Calculations with PBE in VASP give the formation energy and density of states near the Fermi level shown here. The set holds 10 crystals of space group P-6m2. The formula fixes the mean atomic mass. It is not an output of the calculations.

```
crystal    formation energy (eV/atom)  mean atomic mass (u)  DOS within 0.2 eV of the Fermi level (states/eV per atom)
Ni2TeS                         −0.153                    69                                                      0.634
Sc4AlGeC2                      −0.577                    38                                                      0.425
In6CS                           0.459                    92                                                      0.571
Cr2GeP                         −0.254                    52                                                      0.663
Ti3GeS4O                       −0.931                    40                                                      0.694
LiInPCl                        −0.376                    47                                                      0.873
AgAu2Pd                        −0.056                   152                                                      0.400
Co3Ni5Ru2                       0.103                    67                                                      1.573
YCo4Si                         −0.359                    59                                                      1.164
W3Mo2N5                        −0.188                    81                                                      0.581
```

Look at mean atomic mass and formation energy side by side. A higher mean atomic mass usually comes with a higher formation energy. W3Mo2N5 goes against this. Its mean atomic mass is higher than that of Co3Ni5Ru2, 81 u against 67 u. Yet its formation energy is lower: −0.188 eV/atom against 0.103 eV/atom. Group the crystals by whether they contain germanium. There are 3 that do, with a mean formation energy of −0.587 eV/atom. The others have a mean of −0.081 eV/atom. Compare the two ends. In6CS shows the highest formation energy, 0.459 eV/atom. Ti3GeS4O shows the lowest formation energy, −0.931 eV/atom.